## Table of Debye temperature and longitudinal speed of sound for crystals of the Cu3Au type

The table below gives the Debye temperature and longitudinal speed of sound of 12 crystals of the Cu3Au type, as calculated with AM05 in SIESTA.

```
crystal,elastic Debye temperature (K),longitudinal speed of sound (km/s)
Co3Au,392,5.0
Ni3Au,356,4.9
Fe3Au,351,4.9
Cu3Ag,331,4.8
Ag3Au,221,3.6
InAg3,209,3.6
NaSn3,159,3.0
NaCd3,176,3.0
NaIn3,165,2.8
NaHg3,162,2.8
LiLa3,130,2.7
NaPb3,120,2.3
```

Of all crystals listed, Co3Au has the highest Debye temperature, at 392 K, and NaPb3 the lowest, at 120 K. The longitudinal speed of sound and the Debye temperature broadly rise together: the crystals with a higher longitudinal speed of sound mostly have a higher Debye temperature. Against this tendency, NaSn3 has a higher longitudinal speed of sound than NaIn3 (3.0 km/s against 2.8 km/s) and still a lower Debye temperature (159 K against 165 K). The 4 crystals that contain gold have a mean Debye temperature of 330 K, and the others one of 182 K.